For 7 crystals of space group P4_2/mnm, the static permittivity, density and refractive index were calculated with PBEsol, using the unnamed plane-wave code. The results are collected in the table that follows. Mean atomic masses follow from the chemical formulas and are therefore not computed quantities.

```
crystal  static relative permittivity  density (g/cm³)  long-wavelength refractive index  mean atomic mass (u)
ZnSe                              9.6            5.091                               2.6                 72.18
MgTe                              7.7            3.619                               2.3                 75.95
ZrO2                             36.5            5.366                               2.3                 41.07
MgSe                              7.0            3.142                               2.1                 51.64
BeO                               6.9            2.911                               1.7                 12.51
ZnF2                              8.1            4.931                               1.6                 34.46
MgF2                              5.4            3.140                               1.4                 20.77
```

The highest refractive index in the table belongs to ZnSe (2.6), the lowest to MgF2 (1.4). As a rule, though not without exceptions, the refractive index rises with the mean atomic mass. The tendency does not hold everywhere. For MgTe, the mean atomic mass is 75.95 u, above the 72.18 u of ZnSe, but the refractive index of MgTe, 2.3, is lower than that of ZnSe, 2.6.